Listed below are 10 crystals that contain osmium. Their elastic constant C11 and elastic constant C44 were calculated in UPET with PET-OMat-S.

```
crystal              C11 (GPa)  C44 (GPa)
Li3PdOs3O8 (R-3m)        36.76      14.18
LiAgOs2O6 (R32)         289.17      88.02
Sr2ZnOsO6 (P4/mmm)      159.07      58.17
NbOs2 (cubic Laves)     384.73     121.03
Ta2OsW (Heusler)        460.22     114.77
OsTcO6 (P4/mmm)         369.58      69.29
OsSi (P2_13)            233.29     139.55
LaOs3Sn2 (P6/mmm)       199.99      70.83
Ta2OsMo (Heusler)       467.20     105.39
Sr2MnOsO6 (P4/mmm)      214.52      70.62
```

Elastic constant C11 and elastic constant C44 tend to rise together in this table. Ta2OsMo and OsSi go against this. Ta2OsMo has the higher elastic constant C11 (467.20 GPa against 233.29 GPa) but a lower elastic constant C44 (105.39 GPa against 139.55 GPa). Crystals that contain oxygen (5 of them) average 60.06 GPa in elastic constant C44, against 110.31 GPa for the others. OsSi has the highest elastic constant C44 (139.55 GPa), and Li3PdOs3O8 has the lowest elastic constant C44 (14.18 GPa).